## Band gaps of selected crystals that contain potassium

Using PBE+D3 within CP2K 2026.2, we calculated the band gaps of 17 crystals that contain potassium. The results are collected in the table. The crystal structures were relaxed beforehand with PBE. Unlike the other columns, the mean atomic mass is determined by the formula alone and not by the calculations.

| crystal | band gap (eV) | mean atomic mass (u) |
|---|---|---|
| KClO4 (Pnma) | 5.527 | 23.1 |
| KLiH2O2 (Pm) | 3.022 | 13.3 |
| K4NaAgCl6 (Cmmm) | 2.741 | 41.7 |
| KAu2Br3 (Cmcm) | 2.410 | 112.1 |
| KCdCl3 (cubic perovskite) | 1.780 | 51.6 |
| RbK3Cd4Cl12 (Im-3m) | 1.773 | 53.9 |
| Rb3KCd4Cl12 (Im-3m) | 1.757 | 58.5 |
| KAu3S2 (C2/m) | 1.194 | 115.7 |
| K2Na5AgSe4 (Cm) | 0.964 | 51.4 |
| K2Na3Ag3Se4 (Cm) | 0.932 | 65.6 |
| KSb (P2_1/c) | 0.650 | 80.4 |
| KNaAg2Se2 (Cm) | 0.477 | 72.6 |
| KAg3Se2 (C2/m) | 0.000 | 86.8 |
| KTl2Bi (Heusler) | 0.000 | 164.2 |
| K5Br2N (P4/mmm) | 0.000 | 46.2 |
| K3NaAu8 (P3m1) | 0.000 | 143.0 |
| KNaAu4 (P6_3mc) | 0.000 | 141.7 |

In general, the band gap is smaller where the mean atomic mass is higher, although the relation is not strict. One departure from the trend concerns KAu2Br3 and K5Br2N: the mean atomic mass of KAu2Br3 is higher (112.1 u versus 46.2 u), yet its band gap (2.410 eV) is larger than that of K5Br2N (0.000 eV). Crystals that contain chlorine, 5 in number, show a mean band gap of 2.716 eV, whereas the others show a mean of 0.804 eV.